The table lists the density of states near the Fermi level and Fermi velocity of 8 crystals that contain manganese, calculated with r2SCAN in VASP. Before these calculations, the structures were relaxed using PBEsol. Mean atomic mass comes from the formula, not from the calculations.

```
crystal,DOS within 0.2 eV of the Fermi level (states/eV per atom),mean Fermi velocity (×10⁵ m/s),mean atomic mass (u)
Mn2CoGe (F-43m),1.2,2.435,60.36
MnFeCoPd (P4mm),0.6,3.440,69.03
Mn3Zn (I4/mmm),0.7,3.576,57.55
Mn2AlAu (Pmmm),0.6,3.853,83.46
Mn2AsP (P-6m2),0.5,4.063,53.94
MnWC2 (Amm2),0.4,4.139,65.70
MnCo3 (R-3m),0.6,4.844,57.93
MnZn3 (Cu3Au type),0.5,6.673,62.77
```

Mn2CoGe has the highest density of states near the Fermi level in the table, 1.2 states/eV per atom, and MnWC2 the lowest, 0.4 states/eV per atom. Broadly, density of states near the Fermi level and Fermi velocity run opposite, so a higher density of states near the Fermi level usually means a lower Fermi velocity. MnCo3 goes against this: its density of states near the Fermi level is higher than that of Mn2AsP (0.6 states/eV per atom against 0.5 states/eV per atom), yet its Fermi velocity is higher (4.844 ×10⁵ m/s against 4.063 ×10⁵ m/s).